For 15 crystals that contain titanium, the volume per atom and density were calculated with SevenNet-l3i5+D3(BJ) in SevenNet and collected in the table below. Mean atomic masses were taken from the formulas, not from the calculations.

| crystal | mean atomic mass (u) | volume per atom (Å³) | density (g/cm³) |
|---|---|---|---|
| BaTiSnPbO6 (P4_2/mmc) | 60.71 | 13.36 | 7.546 |
| Ba2HfTiO6 (Amm2) | 59.70 | 13.98 | 7.091 |
| Ba2TiSnO6 (Fm-3m) | 53.72 | 13.63 | 6.546 |
| Ba2ZrTiO6 (Amm2) | 50.97 | 14.30 | 5.921 |
| ZrHfTi2O8 (P-1) | 41.12 | 11.63 | 5.869 |
| Zr6TiGeO16 (C2) | 38.49 | 11.22 | 5.696 |
| Sr2TiSnO6 (Pmm2) | 43.78 | 12.88 | 5.646 |
| Sr2ZrTiO6 (Fm-3m) | 41.03 | 13.22 | 5.154 |
| BaCaZrTiO6 (F-43m) | 41.25 | 13.39 | 5.117 |
| Sr2ZrTiO6 (Pmm2) | 41.03 | 13.49 | 5.050 |
| ZrTi3O8 (C222) | 30.23 | 12.32 | 4.076 |
| TiSnS4 (P-3m1) | 49.14 | 20.20 | 4.039 |
| CaTiO3 (cubic perovskite) | 27.19 | 11.52 | 3.918 |
| Mg3Ti2ZnSi2O12 (P1) | 24.11 | 10.95 | 3.655 |
| HfTiCl8 (P2) | 51.00 | 25.88 | 3.272 |

At the two ends of the range of volume per atom stood HfTiCl8 with 25.88 Å³ and Mg3Ti2ZnSi2O12 with 10.95 Å³. Where the volume per atom was larger, the mean atomic mass was mostly higher too. Not every pair followed it. TiSnS4 had a larger volume per atom than BaTiSnPbO6 (20.20 Å³ against 13.36 Å³), but a mean atomic mass of 49.14 u, which was lower than the 60.71 u of BaTiSnPbO6. With almost equal volumes per atom, 13.36 Å³ for BaTiSnPbO6 and 13.22 Å³ for Sr2ZrTiO6 (Fm-3m), the two crystals still differed clearly in mean atomic mass: 60.71 u against 41.03 u.